We calculate the Young's modulus and minimum optical phonon frequency of 12 crystals that contain nickel with MEAM, using LAMMPS 22 Jul 2025, and collect the values in the table below.

| crystal | structure | Young's modulus (GPa) | min. optical phonon at Γ (cm⁻¹) |
|---|---|---|---|
| Ni2Pd | P6_3/mmc | 147.2 | 93.37 |
| Fe2CoNi | P2/m | 163.1 | 67.41 |
| Fe3Co2Ni | P2/m | 178.3 | 65.68 |
| Ni5Pd3 | P2/m | 188.3 | 77.79 |
| Ni5Pd3 | I4/mmm | 190.2 | 101.78 |
| MnFeNi6 | Cmmm | 208.9 | 141.12 |
| Ni5Pd | P2/m | 212.2 | 117.57 |
| MnFeCoNi5 | Pmm2 | 212.3 | 140.59 |
| Ni5Pt | P2/m | 216.3 | 100.33 |
| MnCo2Ni5 | Cmmm | 216.9 | 148.23 |
| MnFe2Co2Ni7 | Amm2 | 221.4 | 113.02 |
| NiPt | P4/mmm | 226.3 | 184.05 |

A higher Young's modulus tends to go with a higher minimum optical phonon frequency in this table. Counter to this tendency, the minimum optical phonon frequency of Ni5Pt (100.33 cm⁻¹) is lower than that of MnFeNi6 (141.12 cm⁻¹), even though the Young's modulus of Ni5Pt is higher (216.3 GPa vs 208.9 GPa). Another exception involves Fe3Co2Ni and Ni2Pd. The Young's modulus of Fe3Co2Ni is higher than that of Ni2Pd, at 178.3 GPa versus 147.2 GPa, but its minimum optical phonon frequency of 65.68 cm⁻¹ is lower than the 93.37 cm⁻¹ of Ni2Pd.